## Computed substitution energy, change in volume per atom and distance to the site's neighbours across zinc-doped crystals

Below are 16 zinc-doped crystals with their substitution energy, change in volume per atom and distance to the site's neighbours, as calculated in MACE with MACE-MPA-0.

```
crystal     crystal structure                      defect  substitution energy (eV)  change in volume (%)  mean distance to neighbours (Å)
YAlIn2N4                   Pm  Zn-doped, cell of 32 atoms                      3.18                  −2.0                           2.1499
TaC                 rock salt  Zn-doped, cell of 54 atoms                      3.06                  −0.1                           2.2559
AlAs                NiAs type  Zn-doped, cell of 36 atoms                      0.64                   0.1                           2.6714
MgGa2O4                  Imma  Zn-doped, cell of 56 atoms                      1.75                   0.5                           2.0062
Zr3Nb2Ga3            P6_3/mcm  Zn-doped, cell of 32 atoms                      1.03                   0.0                           2.9000
Al3Ga3Sb5P               P3m1  Zn-doped, cell of 36 atoms                      0.23                   0.0                           2.6452
AlGaFeCo                 P4mm  Zn-doped, cell of 32 atoms                      0.53                   0.4                           2.5034
Sc2InN3                  Amm2  Zn-doped, cell of 24 atoms                      0.33                  −1.4                           2.1846
AlGa3In4N8               P3m1  Zn-doped, cell of 48 atoms                      0.17                  −1.1                           2.0532
GaInSbP                   R3m  Zn-doped, cell of 28 atoms                      0.01                  −1.1                           2.5955
InBr                     Cmcm  Zn-doped, cell of 24 atoms                      1.03                  −1.7                           3.1191
NaAlSi                 P4/nmm  Zn-doped, cell of 24 atoms                      0.46                   0.5                           2.5933
BaMgAgGe2               I-4m2  Zn-doped, cell of 45 atoms                      0.61                   0.2                           2.7408
Al4SbP3                   R3m  Zn-doped, cell of 32 atoms                      0.52                   0.5                           2.4218
TaNbAl6                  C2/m  Zn-doped, cell of 24 atoms                      0.40                   0.0                           2.7844
KMgF3        cubic perovskite  Zn-doped, cell of 35 atoms                      3.64                   0.9                           2.0672
```

Zn-doped KMgF3 comes out with the highest substitution energy, at 3.64 eV, while Zn-doped GaInSbP has the lowest substitution energy, at 0.01 eV. We see no clear connection between the change in volume per atom and the substitution energy here. The mean substitution energy is 2.00 eV for the 3 crystals that contain magnesium and 0.89 eV for all other crystals in the table. These are neutral defects, with energies given for exchange of atoms with the pure elements.